For 8 crystals of space group P2/m, the densities of states near the Fermi level given below were computed with PySCF 2.15.1 at the LDA level. Structural relaxation preceded the present calculations and was carried out with PBE+D3(BJ). Unlike the other columns, the mean atomic mass is determined by the formula alone and not by the calculations.

```
crystal,mean atomic mass (u),DOS within 0.2 eV of the Fermi level (states/eV per atom)
PdPtS4,71.6,0.23
HfSnSe4,102.2,0.25
HfTaSe4,112.6,0.33
HfNbS4,66.6,0.38
TaSnSe4,102.6,0.40
HfNbSe4,97.9,0.42
NbSnS4,56.6,0.43
NbPtSe4,100.6,0.61
```

Among the crystals considered, NbPtSe4 has the highest density of states near the Fermi level (0.61 states/eV per atom), while PdPtS4 has the lowest (0.23 states/eV per atom). A comparison of the density of states near the Fermi level with the mean atomic mass yields no discernible pattern across this set. Averaged over the 4 crystals that contain niobium, the density of states near the Fermi level is 0.46 states/eV per atom. The other crystals average 0.30 states/eV per atom.